This table covers 11 crystals of space group P6_3mc that contain sulfur. Its columns give the band gaps. The numbers come from MS2 calculations run in GPAW. Keep in mind how the structures were prepared. They were relaxed earlier with PBE+D3(BJ). The average atomic mass is given for reference. It follows from the formula of each crystal.

| crystal | mean atomic mass (u) | band gap (eV) |
|---|---|---|
| ReTeS | 115.3 | 0.000 |
| WTeS | 114.5 | 0.551 |
| ReSeS | 99.1 | 0.000 |
| WSeS | 98.3 | 0.896 |
| MoTeS | 85.2 | 0.406 |
| In2SeS | 85.2 | 0.910 |
| SnSeS | 76.6 | 0.000 |
| MoSeS | 69.0 | 0.781 |
| NbSeS | 68.0 | 0.000 |
| VSeS | 54.0 | 0.000 |
| GaS | 50.9 | 1.746 |

Does the mean atomic mass depend on the band gap here? The table gives no clear sign of it.